The band gaps in the following table are calculated values. They were obtained with LDA in CP2K 2026.2 for 9 crystals that contain cadmium. The crystal structures were relaxed beforehand with PBE+D3(BJ), a different method from the one used for these calculations. Unlike the other columns, the mean atomic mass comes straight from the formula and not from the calculations.

| crystal | structure | mean atomic mass (u) | band gap (eV) |
|---|---|---|---|
| MgCdI4 | C2/m | 107.4 | 2.162 |
| CdSn5O6 | Pm | 66.8 | 0.000 |
| CdSnO2 | P2_1/m | 65.8 | 0.446 |
| CaCdAsCl | P-6m2 | 65.7 | 0.000 |
| CdO | rock salt | 64.2 | 0.000 |
| ZnCdSn2O4 | P4mm | 59.9 | 0.605 |
| Zn2CdSn3O6 | P4mm | 57.9 | 0.197 |
| Mg2CdSn3O6 | P4mm | 51.1 | 0.501 |
| Ga2CdSnO6 | P-3m1 | 46.7 | 0.000 |

In this table, the band gap and the mean atomic mass show no clear relation.